**Calculated maximum atomic spin moments of crystals of space group Imma**

For 7 crystals of space group Imma, we calculated the maximum atomic spin moments with PBEsol as implemented in SIESTA 5.4.2. The crystal structures had been relaxed beforehand with a different method, PBE. The column for mean atomic mass is derived from the formula, not from the calculations.

| crystal | mean atomic mass (u) | max. spin moment of an atom (μB) |
|---|---|---|
| TiZnH6 | 14.91 | 0.303 |
| NaMnFeO4 | 28.25 | 3.831 |
| TiZnNiO4 | 33.71 | 1.519 |
| MnZnNiO4 | 34.72 | 2.683 |
| ZnFeNiO4 | 34.84 | 1.472 |
| ZnCoNiO4 | 35.29 | 0.879 |
| HfCoNi | 98.71 | 0.323 |

The data give no clear sign that the maximum atomic spin moment depends on the mean atomic mass. Across the table, the maximum atomic spin moment spans from 0.303 μB for TiZnH6 up to 3.831 μB for NaMnFeO4. A similar mean atomic mass does not guarantee a similar maximum atomic spin moment. MnZnNiO4 and ZnCoNiO4 have a mean atomic mass of 34.72 u and 35.29 u but a maximum atomic spin moment of 2.683 μB and 0.879 μB.